For 9 crystals that contain strontium, the table gives the minimum direct gaps. These values come from calculations with HSE06@PBE, carried out in GPAW 26.7.0. Before these calculations, the structures had been relaxed with a different method, r2SCAN+D3(BJ). The column for mean atomic mass is determined by the formula alone, not by the calculations.

| crystal | structure | minimum direct gap (eV) | mean atomic mass (u) |
|---|---|---|---|
| SrBiS2F | P4/nmm | 1.127 | 75.9 |
| SrPbH4 | P4/nmm | 1.284 | 49.8 |
| Na4SrTe2F2 | P4/mmm | 1.577 | 52.5 |
| SrSnBr4 | P4/nmm | 3.600 | 87.7 |
| SrPbBr4 | P4/nmm | 3.855 | 102.4 |
| K2SrH2Br2 | P4/mmm | 4.037 | 46.8 |
| SrPbCl4 | P4/nmm | 4.567 | 72.8 |
| SrCaBr4 | P4/nmm | 4.640 | 74.6 |
| SrPbF4 | P4/nmm | 5.257 | 61.8 |

Of all the crystals listed, SrPbF4 has the largest minimum direct gap (5.257 eV) and SrBiS2F the smallest (1.127 eV). Knowing the minimum direct gap of a crystal in this table tells us little about its mean atomic mass. Consider the series SrPbF4 5.257 eV, SrPbCl4 4.567 eV, SrPbBr4 3.855 eV. Only one element changes, moving down its group, and each step brings a smaller value of the minimum direct gap.

Whether all of these crystals can be made is not something such calculations reveal. Some of them exist only on paper.